**Calculated formation energy and mean nearest-neighbour distance for crystals of space group P6_3/mmc**

We ran SevenNet-l3i5 calculations in SevenNet for 18 crystals of space group P6_3/mmc, and the table gives their formation energy and mean nearest-neighbour distance.

```
crystal,formation energy (eV/atom),mean nearest-neighbour distance (Å)
TiO2,-3.025,1.82
AlCuO2,-2.082,1.89
YAlO3,-3.229,1.95
Zr2Al3C4,-0.523,2.12
Hf3Al3C5,-0.651,2.14
Cr2AlC,-0.263,2.14
MgTiN2,-1.195,2.15
BaTaO3,-2.776,2.25
InBiO2,-0.869,2.33
KBiO2,-1.069,2.44
Fe2W,-0.099,2.44
PdPt2,0.097,2.64
CaAgAs,-0.750,2.82
GdCuPb,-0.375,2.88
BaAgP,-0.757,2.90
Mg2Sn,-0.130,2.99
ZnSn3,0.115,3.21
Cs3CuS,-0.232,3.41
```

There is a tendency for the formation energy to be higher in crystals whose mean nearest-neighbour distance is larger. Compare KBiO2 with Zr2Al3C4. With 2.44 Å, KBiO2 has a larger mean nearest-neighbour distance than Zr2Al3C4 (2.12 Å), and still its formation energy of -1.069 eV/atom is lower than that of Zr2Al3C4, which is -0.523 eV/atom. We find a further exception in BaAgP and Cr2AlC. Here BaAgP has the larger mean nearest-neighbour distance, 2.90 Å versus 2.14 Å, while its formation energy of -0.757 eV/atom is lower than the value of -0.263 eV/atom for Cr2AlC. A mean formation energy of -2.175 eV/atom holds for the 6 crystals that contain oxygen, compared with -0.397 eV/atom for the others.